The following table reports calculated values of the lattice parameter a, density and Young's modulus for 8 crystals of the Cu3Au type, obtained at the MEAM level in LAMMPS.

```
crystal   a (Å)  density (g/cm³)  Young's modulus (GPa)
CoNi3    3.5290             8.88                 245.04
FeNi3    3.5538             8.58                 242.58
Ni3Pt    3.6299            12.89                 231.85
Ni3Cu    3.5444             8.94                 212.83
Ni3Pd    3.6447             9.69                 206.53
CoCu3    3.6134             8.78                 169.05
NiCu3    3.5907             8.94                 161.66
Al3Co    3.8085             4.20                 153.26
```

The highest Young's modulus in the set belongs to CoNi3 (245.04 GPa), and the lowest to Al3Co (153.26 GPa). Taken together, the entries show the lattice parameter a falling as the Young's modulus grows in most cases, so that a higher Young's modulus mostly goes with a smaller lattice parameter a. A counterexample is provided by Ni3Pt, whose Young's modulus is higher than that of NiCu3 (231.85 GPa against 161.66 GPa) while its lattice parameter a is larger (3.6299 Å against 3.5907 Å). Averaged over the 3 crystals that contain copper, the Young's modulus is 181.18 GPa, while the other crystals average 215.85 GPa.